Density of states near the Fermi level and defect formation energy of point defects in crystals that contain gallium

For 6 point defects in crystals that contain gallium the table gives density of states near the Fermi level and defect formation energy, each value calculated at the PBE level with Quantum ESPRESSO 7.5.

| crystal | crystal structure | defect | DOS within 0.4 eV of the Fermi level (states/eV per atom) | defect formation energy (eV) |
|---|---|---|---|---|
| Ga2CO | P3m1 | O vacancy, cell of 35 atoms | 0.178 | 4.2 |
| GaInAsN | R3m | In-on-As antisite, cell of 28 atoms | 0.166 | 2.1 |
| GaIn3Pt2 | P-4m2 | In vacancy (site 2 of 3), cell of 23 atoms | 0.419 | 1.4 |
| Ga4P3N | P-43m | Cu interstitial, cell of 33 atoms | 0.086 | 1.3 |
| AlGaAsN | P3m1 | As-on-Ga antisite (4-fold site), cell of 32 atoms | 0.070 | 1.2 |
| GaAuO2 | P6_3/mmc | Ga-on-Au antisite, cell of 32 atoms | 0.046 | -1.2 |

Of all the crystals here, the defect formation energy is highest for the O vacancy in Ga2CO (4.2 eV) and lowest for the Ga-on-Au antisite in GaAuO2 (-1.2 eV). Looking across the table, a higher defect formation energy tends to come with a higher density of states near the Fermi level. Compare the O vacancy in Ga2CO with the In vacancy in GaIn3Pt2. The defect formation energy is higher for the O vacancy in Ga2CO (4.2 eV against 1.4 eV), but the density of states near the Fermi level of the O vacancy in Ga2CO is lower (0.178 states/eV per atom against 0.419 states/eV per atom).

These are neutral defects, and each energy is for atoms exchanged with the pure elements.